Using PBE as implemented in CP2K, we computed the minimum direct gaps of 7 crystals that contain nitrogen. The table below summarizes these values. The calculations start from structures that had already been relaxed with LDA. The column for mean atomic mass is derived from each formula and does not depend on the calculations.

| crystal | structure | minimum direct gap (eV) | mean atomic mass (u) |
|---|---|---|---|
| NaCNO | R3m | 4.904 | 16 |
| AlN | wurtzite | 4.610 | 20 |
| ScAlN2 | C2/m | 1.712 | 25 |
| Al3GaInN5 | R3m | 3.178 | 34 |
| Sc7InN8 | Cmmm | 0.184 | 34 |
| Sc3GaIn2N6 | C2/m | 0.850 | 43 |
| Lu3GaInN5 | R3m | 1.611 | 78 |

- As a rule, though not without exceptions, a higher mean atomic mass goes along with a smaller minimum direct gap in this set.
- The trend does not hold for Lu3GaInN5 and Sc7InN8. Although the mean atomic mass of Lu3GaInN5, 78 u, is higher than that of Sc7InN8, 34 u, its minimum direct gap is larger, at 1.611 eV against 0.184 eV.
- Among these crystals, NaCNO has the largest minimum direct gap at 4.904 eV, while Sc7InN8 has the smallest at 0.184 eV.
- The 3 crystals that contain scandium have a mean minimum direct gap of 0.915 eV, while the others average 3.576 eV.